**Maximum atomic spin moment, formation energy, density and mean nearest-neighbour distance for crystals of space group I4mm**

Below are maximum atomic spin moment, formation energy, density and mean nearest-neighbour distance of 9 crystals of space group I4mm, all computed with PBEsol in VASP.

| crystal | max. spin moment of an atom (μB) | formation energy (eV/atom) | density (g/cm³) | mean nearest-neighbour distance (Å) |
|---|---|---|---|---|
| SrCaVO4 | 0.7 | -2.8910 | 4.679 | 2.04 |
| AlCoRu | 1.4 | -0.2621 | 8.376 | 2.49 |
| LiTlNiF4 | 1.7 | -1.9165 | 5.409 | 2.05 |
| TlNiAgF4 | 1.7 | -1.4030 | 7.350 | 2.12 |
| Mn2Fe2Co | 2.5 | 0.0728 | 8.537 | 2.40 |
| Fe2Co2Ni3Pt | 2.6 | -0.0366 | 11.072 | 2.48 |
| KMnTlF4 | 4.5 | -2.2708 | 5.321 | 2.24 |
| GdAl3Ni | 6.8 | -0.5549 | 5.575 | 2.47 |
| LiGdAl3 | 6.8 | -0.2804 | 4.300 | 2.61 |

By and large, the crystals with the higher density are also those with the higher formation energy. LiTlNiF4 and LiGdAl3 break the pattern. The density of LiTlNiF4 is higher (5.409 g/cm³ against 4.300 g/cm³), but its formation energy is lower (-1.9165 eV/atom against -0.2804 eV/atom). The density is highest for Fe2Co2Ni3Pt, at 11.072 g/cm³, and lowest for LiGdAl3, at 4.300 g/cm³.